Calculations with HSE06 in the unnamed code gave the maximum atomic spin moment, change in volume per atom, distance to the site's neighbours and gap between filled and empty levels of the 6 manganese-doped crystals that contain nitrogen in this table.

| crystal | crystal structure | defect | max. spin moment of an atom (μB) | change in volume (%) | mean distance to neighbours (Å) | gap between filled and empty levels (eV) |
|---|---|---|---|---|---|---|
| Si3N4 | P6_3/m | Mn-doped, cell of 42 atoms | 2.540 | 1.0 | 1.83 | 1.7 |
| MgSiN2 | Pna2_1 | Mn-doped, cell of 32 atoms | 4.225 | 0.4 | 2.12 | 4.6 |
| AlN | wurtzite | Mn-doped, cell of 72 atoms | 3.397 | 0.4 | 1.96 | 1.8 |
| Mg2PN3 | Cmc2_1 | Mn-doped, cell of 48 atoms | 4.224 | 0.3 | 2.13 | 4.4 |
| Ge3N4 | P6_3/m | Mn-doped, cell of 42 atoms | 2.643 | 0.1 | 1.85 | 1.5 |
| Si2N2O | Cmc2_1 | Mn-doped, cell of 40 atoms | 2.590 | 0.8 | 1.82 | 2.3 |

Of these, Mn-doped MgSiN2 has the largest maximum atomic spin moment (4.225 μB) and Mn-doped Si3N4 the smallest maximum atomic spin moment (2.540 μB). Where the maximum atomic spin moment is larger, the distance to the site's neighbours tends to be larger as well. An exception: Mn-doped MgSiN2 has a larger maximum atomic spin moment than Mn-doped Mg2PN3 (4.225 μB against 4.224 μB), and still its distance to the site's neighbours of 2.12 Å is smaller than that of Mn-doped Mg2PN3, 2.13 Å.